**Maximum atomic spin moment, formation energy and volume per atom in a set of crystals of space group R-3**

I used VASP with PBE+U to calculate the maximum atomic spin moment, formation energy and volume per atom of 13 crystals of space group R-3, and the table lists the results. Unlike the other columns, the mean atomic mass was not calculated but derived from the formula of each crystal.

```
crystal      max. spin moment of an atom (μB)  mean atomic mass (u)  formation energy (eV/atom)  volume per atom (Å³)
Co7SnO12                                  1.9                    36                       -1.25                  9.17
CoNiO3                                    1.7                    33                       -1.17                  9.45
Mn4ZnNi3O12                               3.2                    33                       -1.50                  9.67
Mn6CoHgO12                                4.0                    39                       -1.71                 10.46
Cr6OsO12                                  3.0                    37                       -2.03                 10.54
VFeO3                                     4.2                    31                       -2.12                 10.57
MgMn3O7                                   3.2                    27                       -2.06                 11.36
NiSnC2O6                                  1.8                    30                       -1.69                 11.68
Cr7Ag6O14                                 3.0                    46                       -1.59                 12.01
La2MgVO6                                  1.0                    45                       -3.38                 12.26
BaVB2O6                                   1.0                    31                       -2.92                 12.32
BaV2Mn2O8                                 4.6                    37                       -2.55                 13.97
SrMn2Bi2O8                                3.0                    57                       -1.76                 17.78
```

The formation energy is highest for CoNiO3 and lowest for La2MgVO6, with values of -1.17 eV/atom and -3.38 eV/atom. The table shows a general trend of smaller volumes per atom in crystals with higher formation energies. Compared with Cr6OsO12, Cr7Ag6O14 has a higher formation energy, -1.59 eV/atom against -2.03 eV/atom. Its volume per atom, however, is larger: 12.01 Å³ for Cr7Ag6O14 and 10.54 Å³ for Cr6OsO12. SrMn2Bi2O8 and VFeO3 form another exception. In my results the formation energy of SrMn2Bi2O8 is -1.76 eV/atom and that of VFeO3 is -2.12 eV/atom, making it the higher formation energy of the two. The volume per atom of SrMn2Bi2O8, however, is 17.78 Å³, which is larger than the 10.57 Å³ found for VFeO3. The mean formation energy is -2.74 eV/atom for the 4 crystals that contain vanadium and -1.64 eV/atom for the others.